A table of computed density and mean nearest-neighbour distance for crystals that contain lanthanum

The table lists 10 crystals that contain lanthanum with their density and mean nearest-neighbour distance. We calculated these values with PET-OMAD-S+D3(BJ), using UPET 0.3.1.

```
crystal            density (g/cm³)  mean nearest-neighbour distance (Å)
LaOF (P4/nmm)                  5.9                               2.4768
LaAlO3 (Imma)                  6.6                               2.0128
SrLaGaO4 (I4mm)                6.6                               2.0808
LaNbO4 (I4_1/a)                5.9                               1.9678
Ba2LaTaO6 (Fm-3m)              7.1                               2.2259
LaTiTaO6 (Pna2_1)              6.9                               1.9785
La3ScO6 (R3)                   5.5                               2.1921
La2SO2 (P-3m1)                 6.0                               2.4897
NaLaScNbO6 (C2/m)              5.3                               2.0786
LaIO (P4/nmm)                  6.4                               2.7149
```

The table gives no clear link between the density and the mean nearest-neighbour distance. LaIO has the largest mean nearest-neighbour distance in the table, at 2.7149 Å. LaNbO4 has the smallest, at 1.9678 Å.